Calculated electron affinity, surface energy, band gap and ionisation energy for films that contain aluminium

The table below lists 8 films that contain aluminium with their electron affinity, surface energy, band gap and ionisation energy. All values were calculated with PBEsol in GPAW.

```
crystal	crystal structure	film	electron affinity (eV)	surface energy (J/m²)	band gap (eV)	ionisation energy (eV)
Al2SiO5(001)	Cmcm	9.1 Å	2.9	1.322	5.1	7.98
GaAlAs2(11-20)	R3m	10.1 Å	4.5	0.757	0.7	5.16
Al6SbAs5(10-10)	P31m	6.1 Å	4.5	0.745	0.7	5.28
AlGaInP3(11-20)	P3m1	4.0 Å	3.7	0.701	2.0	5.64
Al3SbAs2(11-20)	P3m1	8.3 Å	4.3	0.672	0.8	5.14
Al3In3SbAs3P2(10-10)	P31m	12.4 Å	4.0	0.596	1.1	5.11
Al2BiAs(11-20)	P3m1	6.4 Å	4.5	0.494	0.2	4.74
LiAlS2(11-20)	P3m1	7.5 Å	3.5	0.335	2.7	6.18
```

Crystals with a larger electron affinity mostly have a smaller band gap.